Results for crystals of space group P6_3mc: formation energy and effective electron mass

I ran r2SCAN calculations in the unnamed plane-wave code for 8 crystals of space group P6_3mc, and the table gives their formation energy and effective electron mass.

```
crystal,formation energy (eV/atom),electron mass (mₑ)
CdS,-0.825,0.154
MgS,-1.666,0.277
AlGaInP3,-0.508,0.323
GeSnO4,-1.475,0.324
YGaCO,-1.549,0.627
HfGeO4,-2.589,0.690
TiSiO4,-3.093,2.958
La4CdS6O,-2.435,6.732
```

The effective electron mass and the formation energy tend to move in opposite directions in this set. GeSnO4 does not follow this: its effective electron mass is larger than that of MgS (0.324 mₑ against 0.277 mₑ), yet its formation energy is higher (-1.475 eV/atom against -1.666 eV/atom).